Table of crystals of space group P4/m with elastic constant C33, mean nearest-neighbour distance, elastic constant C12 and Young's modulus

Below are elastic constant C33, mean nearest-neighbour distance, elastic constant C12 and Young's modulus for 16 crystals of space group P4/m. All numbers come from our own PET-OMat-S calculations in UPET.

```
crystal,C33 (GPa),mean nearest-neighbour distance (Å),C12 (GPa),Young's modulus (GPa)
Cs2SnPbI6,35.4,3.348,12.7,16
Li2NbVSe6,120.5,2.575,43.0,23
GaNi5Hg4,147.6,2.586,84.0,73
Li4GaNi5,94.0,2.429,43.1,95
Ga3Mo2,210.3,2.580,136.4,134
Li2BiSbO6,333.7,2.093,127.6,149
HfTi5Ga4,130.1,2.624,54.0,164
Ta2Al3,202.1,2.705,91.2,197
MgZr11Si8,186.7,2.642,54.4,203
MgHf11Si8,210.0,2.616,59.1,225
Li2TaNbO6,465.2,2.069,104.8,238
Li2TaSbO6,443.5,2.063,120.9,242
Li2VSbO6,400.2,1.991,118.4,243
CaTiB4C4,179.9,1.728,242.3,250
Li2TaAsO6,433.0,1.968,123.6,272
Li2TaPO6,422.7,1.886,130.8,314
```

The table shows the elastic constant C12 mostly running against the mean nearest-neighbour distance: larger mean nearest-neighbour distance, lower elastic constant C12. Not every pair follows the pattern. For Ta2Al3 and Li2NbVSe6, the mean nearest-neighbour distances are 2.705 Å and 2.575 Å, so Ta2Al3 has the larger mean nearest-neighbour distance, yet the elastic constants C12 are 91.2 GPa and 43.0 GPa, and the elastic constant C12 of Ta2Al3 is the higher one. Likewise, the comparison of Ga3Mo2 with Li2VSbO6 runs against the tendency. Ga3Mo2 has the larger mean nearest-neighbour distance, 2.580 Å compared with 1.991 Å, but its elastic constant C12 of 136.4 GPa is higher than the 118.4 GPa we compute for Li2VSbO6.